For 9 crystals that contain lead, the mean nearest-neighbour distance and density given below were calculated with vdW-DF-cx using SIESTA 5.4.2. Mean atomic masses derive from the formulas, not from the calculations.

| crystal | structure | mean nearest-neighbour distance (Å) | mean atomic mass (u) | density (g/cm³) |
|---|---|---|---|---|
| ZnCu2PbSe4 | I-42m | 2.477 | 89.44 | 6.044 |
| PbSnS2 | Pmc2_1 | 2.705 | 97.51 | 6.429 |
| CaPbPI | Pmm2 | 2.817 | 101.29 | 4.189 |
| PbIF | P4/nmm | 2.841 | 117.70 | 7.498 |
| SiSn3Pb | R3m | 2.749 | 118.28 | 5.826 |
| K2PbBi3 | R-3m | 3.523 | 152.06 | 7.078 |
| ZrPdPb2 | P4/nmm | 2.946 | 153.01 | 11.356 |
| NaPb3 | Cu3Au type | 3.462 | 161.15 | 9.120 |
| PbTe | rock salt | 3.252 | 167.40 | 8.085 |

- Mean atomic mass and density tend to rise together, a higher mean atomic mass mostly going with a higher density.
- Although the mean atomic mass of CaPbPI is higher than that of ZnCu2PbSe4 (101.29 u against 89.44 u), its density is lower (4.189 g/cm³ against 6.044 g/cm³).
- CaPbPI is less dense than ZnCu2PbSe4 despite its heavier atoms, because they take up more room, with a volume per atom of 40.16 Å³ against 24.57 Å³.